**Ionisation energy, electron affinity and minimum direct gap calculated for films with (0001) faces that contain oxygen**

For 7 films with (0001) faces that contain oxygen, the ionisation energy, electron affinity and minimum direct gap were calculated with PBE+D3(BJ) using CP2K 2026.2 and are given below. The geometries were taken from an earlier relaxation with PBE.

| crystal | crystal structure | film | ionisation energy (eV) | electron affinity (eV) | minimum direct gap (eV) |
|---|---|---|---|---|---|
| MgSiO3(0001) | R-3 | 13.7 Å | 5.27 | 0.8 | 4.588 |
| La2O3(0001) | P-3m1 | 18.5 Å | 5.54 | 1.6 | 4.055 |
| GaInO3(0001) | R-3 | 14.3 Å | 6.19 | 4.7 | 1.560 |
| Lu2O3(0001) | P-3m1 | 17.3 Å | 6.46 | 2.7 | 3.780 |
| In2O3(0001) | R-3c | 9.8 Å | 6.49 | 5.2 | 1.316 |
| ZnSnO3(0001) | R-3 | 19.1 Å | 7.03 | 5.5 | 1.561 |
| SiO2(0001) | P3_221 | 9.2 Å | 8.47 | 4.3 | 4.217 |

As a tendency, the electron affinity is larger for the crystals with a higher ionisation energy. The tendency fails for SiO2(0001) and In2O3(0001). Although SiO2(0001) has the higher ionisation energy, 8.47 eV against 6.49 eV, its electron affinity of 4.3 eV is smaller than the 5.2 eV of In2O3(0001).

Among these crystals, the ionisation energy is highest for SiO2(0001), at 8.47 eV, and lowest for MgSiO3(0001), at 5.27 eV. With nearly equal ionisation energy, 6.46 eV for Lu2O3(0001) and 6.49 eV for In2O3(0001), the two crystals still differ clearly in electron affinity, 2.7 eV compared with 5.2 eV.